**Point defects in crystals that contain phosphorus with their computed distance to the site's neighbours and change in volume per atom**

For 12 point defects in crystals that contain phosphorus, the table gives the distance to the site's neighbours and change in volume per atom. These are calculated values, obtained with PBEsol in VASP.

| crystal | crystal structure | defect | mean distance to neighbours (Å) | change in volume (%) |
|---|---|---|---|---|
| CrPO4 | Cmcm | 25% Sn | 1.92 | 4.0 |
| Ga4SbAs2P | P3m1 | Se-doped, cell of 32 atoms | 2.60 | 1.4 |
| Al2PN | P3m1 | Mg-doped, +1% biaxial strain in the (0001) plane, cell of 36 atoms | 2.01 | 1.2 |
| Ga4Sb3P | P-43m | 8.33% Te | 2.72 | 1.0 |
| GaInP2 | R3m | Sn-doped, cell of 28 atoms | 2.52 | 0.8 |
| AlIn4P5 | R3m | 5% Ge | 2.52 | 0.7 |
| SrCdPI | Pmm2 | Hg-doped, cell of 32 atoms | 2.42 | 0.4 |
| Al2GaAs2P | P3m1 | Si-doped, cell of 24 atoms | 2.43 | 0.1 |
| Al4SbAs2P | R3m | Te-doped, cell of 32 atoms | 2.69 | -0.3 |
| Al2Ga2Sb3P | Pm | 16.7% Sn | 2.64 | -0.4 |
| NbP2O7 | Pa-3 | V-doped, cell of 40 atoms | 2.00 | -1.9 |
| CdP2 | I4_122 | Cu-doped, cell of 24 atoms | 2.36 | -3.3 |

The distance to the site's neighbours does not appear to depend in any clear way on the change in volume per atom for these crystals. The largest distance to the site's neighbours in the table belongs to Ga4Sb3P with 8.33% Te, at 2.72 Å. At the other end, CrPO4 with 25% Sn has the smallest distance to the site's neighbours, at 1.92 Å.